### Results for films that contain indium: electron affinity and minimum direct gap

The following table gives calculated values for 13 films that contain indium: the electron affinity and minimum direct gap, obtained with PBE+D3(BJ) in GPAW 26.7.0. All crystal structures had first been relaxed with PBE, and the calculations start from these.

```
crystal,crystal structure,film,electron affinity (eV),minimum direct gap (eV)
GaInSbP(11-20),R3m,8.6 Å,3.948,0.868
In3Sb2P(100),I-4m2,6.8 Å,4.261,0.546
InCuSe2(110),I-42d,6.2 Å,4.074,0.955
InN(110),zinc blende,10.7 Å,4.763,0.454
GaInAsN(11-20),R3m,3.7 Å,3.659,1.600
InSb(110),zinc blende,18.8 Å,4.244,0.260
AlInP2(11-20),R3m,4.0 Å,3.674,2.148
Ga2InSb2P(11-20),P3m1,8.7 Å,3.737,0.912
GaIn2P3(100),I-4m2,4.1 Å,3.866,1.517
In2PN(11-20),P3m1,7.8 Å,4.612,0.686
Ga3In2P5(100),Imm2,6.0 Å,4.683,0.932
In4CdAs4S(11-20),R3m,4.3 Å,3.657,1.530
In2SbAs(110),–,"9 Å, As at the surface",3.965,0.651
```

Of the crystals in the table, AlInP2(11-20) has the largest minimum direct gap (2.148 eV) and InSb(110) has the smallest minimum direct gap (0.260 eV). The minimum direct gap mostly runs against the electron affinity: crystals with a larger electron affinity generally show a smaller minimum direct gap.

Compare Ga3In2P5(100) with In2SbAs(110): the electron affinity is larger for Ga3In2P5(100) (4.683 eV) than for In2SbAs(110) (3.965 eV), while the minimum direct gap of Ga3In2P5(100) (0.932 eV) is larger than that of In2SbAs(110) (0.651 eV). This is an exception to the tendency. The tendency is broken once more by InCuSe2(110) and GaInSbP(11-20). For InCuSe2(110) we find an electron affinity of 4.074 eV, and for GaInSbP(11-20) one of 3.948 eV, so InCuSe2(110) has the larger electron affinity. Its minimum direct gap, however, is 0.955 eV and therefore larger than the 0.868 eV found for GaInSbP(11-20).